Calculated with PET-OMat-S in UPET 0.3.1, the shear modulus, elastic constant C11 and elastic constant C33 of 7 crystals of space group R-3m are collected in the table below. The column of mean atomic mass needs no calculation, since it follows from the formula.

| crystal | shear modulus (GPa) | mean atomic mass (u) | C11 (GPa) | C33 (GPa) |
|---|---|---|---|---|
| MgCoO2 | 102 | 28.81 | 289.76 | 301.12 |
| YSc2Al2N5 | 118 | 30.28 | 373.82 | 426.47 |
| ZrGeN2 | 83 | 47.97 | 279.26 | 256.47 |
| Co2Ni2Ru | 106 | 67.26 | 371.86 | 362.88 |
| CrIn2FeCu4 | 24 | 73.96 | 172.55 | 201.93 |
| PtSnO2 | 20 | 86.45 | 113.32 | 278.16 |
| Pb2TeSe | 19 | 155.24 | 69.30 | 57.47 |

Among these crystals, YSc2Al2N5 has the highest elastic constant C33, at 426.47 GPa, while Pb2TeSe has the lowest, at 57.47 GPa. The elastic constant C11 and the elastic constant C33 tend to rise together: crystals with a higher elastic constant C11 mostly show a higher elastic constant C33. An exception is ZrGeN2 against PtSnO2: ZrGeN2 has the higher elastic constant C11 of the two (279.26 GPa against 113.32 GPa), yet its elastic constant C33 of 256.47 GPa is lower than that of PtSnO2 (278.16 GPa).